Films with (101) faces and their work function and density of states near the Fermi level

Here we have 10 films with (101) faces, and for each of them the work function and density of states near the Fermi level as calculated with PBE. The calculations were run in SIESTA. The crystal structures were relaxed beforehand with PBEsol.

```
crystal        crystal structure    film  work function (eV)  DOS within 0.2 eV of the Fermi level (states/eV per atom)
Zr2Si(101)                I4/mcm   8.2 Å                 2.9                                                       0.85
AgO(101)                P4_2/mmc   8.3 Å                 5.4                                                       0.57
Cu2GeSe4(101)              I-42m   9.5 Å                 5.2                                                       0.62
Tl2Au(101)                I4/mcm  11.1 Å                 3.6                                                       0.36
Zr2Ni(101)                I4/mcm   8.0 Å                 2.9                                                       1.19
Zr4AuP(101)               P4/mcc   8.3 Å                 3.0                                                       1.04
CoNiSi4(101)              P4/mmm  12.3 Å                 4.8                                                       0.26
BaCr2As2(101)             I4/mmm  11.5 Å                 3.7                                                       0.66
KFe2As2(101)              I4/mmm   7.1 Å                 3.6                                                       0.77
FeNi(101)                 P4/mmm   8.1 Å                 4.8                                                       0.84
```

If we compare the density of states near the Fermi level with the work function, the one generally rises as the other falls, though not in every case. One exception is FeNi(101) compared with Tl2Au(101). Although the density of states near the Fermi level of FeNi(101) is higher, at 0.84 states/eV per atom against 0.36 states/eV per atom, its work function of 4.8 eV is larger than the 3.6 eV of Tl2Au(101). We see the same kind of departure with AgO(101) and CoNiSi4(101). Here the density of states near the Fermi level is higher for AgO(101) (0.57 states/eV per atom) than for CoNiSi4(101) (0.26 states/eV per atom), and still the work function of AgO(101) is larger, at 5.4 eV as opposed to 4.8 eV for CoNiSi4(101). With densities of states near the Fermi level of 0.85 states/eV per atom and 0.84 states/eV per atom, Zr2Si(101) and FeNi(101) are nearly level, whereas their work functions of 2.9 eV and 4.8 eV are not. The mean density of states near the Fermi level is 1.03 states/eV per atom for the 3 crystals that contain zirconium and 0.58 states/eV per atom for all the others.